Crystals that contain oxygen and their calculated extinction coefficient at 193 nm, refractive index at 589 nm and refractive index at 193 nm

This table contains the extinction coefficient at 193 nm, refractive index at 589 nm and refractive index at 193 nm of 10 crystals that contain oxygen. All values were obtained from calculations with r2SCAN (shifted to the DD-PBE0 gap) in VASP.

```
crystal,structure,extinction coefficient at 193 nm,refractive index at 589 nm,refractive index at 193 nm
Zn2SiO4,I-42d,0.1,1.66,1.884
Sr2ZrSnO6,P4/mmm,0.1,1.90,2.388
SrCaSn2O6,P4/mmm,0.2,1.85,2.120
Zn4SiGeO8,I-4,0.2,1.70,1.899
Zn2GeO4,I-42d,0.3,1.76,1.899
SrCaZr2O6,P4/mmm,0.3,1.96,2.695
BaTiO3,P4mm,1.2,2.31,1.636
ZrSnPb2O6,P4/mmm,1.3,2.41,2.611
PbTiO3,P4mm,1.6,2.40,2.918
ZrGe2SnO6,P4/mmm,1.9,2.73,1.292
```

As a general tendency, rather than a rule, the crystals with a higher refractive index at 589 nm are also those with a higher extinction coefficient at 193 nm. Compared with Zn4SiGeO8, Sr2ZrSnO6 has the higher refractive index at 589 nm (1.90 against 1.70) and nevertheless the lower extinction coefficient at 193 nm (0.1 against 0.2), contrary to the tendency. The 3 crystals that contain zinc have a mean extinction coefficient at 193 nm of 0.2, against 0.9 for the remaining crystals.